Below are the effective hole mass and formation energy of 8 crystals that contain titanium. They were calculated with PBEsol. The program was Quantum ESPRESSO. The column for mean atomic mass needs no calculation. It is taken from the chemical formula.

```
crystal,structure,hole mass (mₑ),formation energy (eV/atom),mean atomic mass (u)
HfTiSn2O6,P4/mmm,0.3,-2.372,56.0
HfTi3Ni4Si4,P-43m,1.0,-0.805,55.8
Ti3SnPb2O9,P4/mmm,0.4,-2.357,54.7
HfTiO4,Pc,1.2,-3.379,48.4
NaLi3TiSe4,P-43m,1.5,-1.159,45.3
ZrTiO4,P2_1/m,2.0,-3.293,33.8
ZrTi3O8,I-42m,1.4,-3.166,30.2
Li8TiO6,R-3,1.2,-2.208,13.3
```

The formation energy does not follow the effective hole mass in any clear way here. The highest formation energy belongs to HfTi3Ni4Si4. The lowest formation energy belongs to HfTiO4.